Here are 12 crystals of four elements with their transverse speed of sound, bulk modulus and volume per atom. Every value was computed with PBEsol, and the runs were done in Quantum ESPRESSO 7.5.

| crystal | structure | transverse speed of sound (km/s) | bulk modulus (GPa) | volume per atom (Å³) |
|---|---|---|---|---|
| Na2TaNbO6 | Fm-3m | 4.5 | 200.8 | 12.3 |
| ScAl2GaN4 | Pm | 4.5 | 179.8 | 11.6 |
| Li2SbPO6 | R-3 | 4.9 | 179.2 | 8.8 |
| Ba2TaGaO6 | Fm-3m | 3.4 | 170.3 | 12.9 |
| Hf3TiNi4Si4 | P-43m | 3.3 | 166.0 | 15.3 |
| NaLiAl2O4 | C2/m | 5.4 | 145.9 | 8.9 |
| BaSrTiO4 | I4mm | 3.4 | 123.8 | 14.3 |
| Y4AsPS3 | P-6m2 | 2.8 | 71.4 | 24.1 |
| Mg2ZnCdSe4 | C2/m | 2.5 | 69.9 | 20.3 |
| GaInAsP | Pmm2 | 2.7 | 68.0 | 23.9 |
| Ca6SiGeO2 | Fm-3m | 4.2 | 64.5 | 20.3 |
| BaAgSF | P4/nmm | 2.2 | 61.5 | 20.3 |

On the whole, the transverse speed of sound and the volume per atom run against each other: where the transverse speed of sound is higher, the volume per atom tends to be smaller. An exception to this trend shows up with Y4AsPS3 and BaAgSF. Although Y4AsPS3 has the higher transverse speed of sound of the two (2.8 km/s against 2.2 km/s), its volume per atom is larger, at 24.1 Å³ against 20.3 Å³. The volume per atom spans from 8.8 Å³ for Li2SbPO6 up to 24.1 Å³ for Y4AsPS3.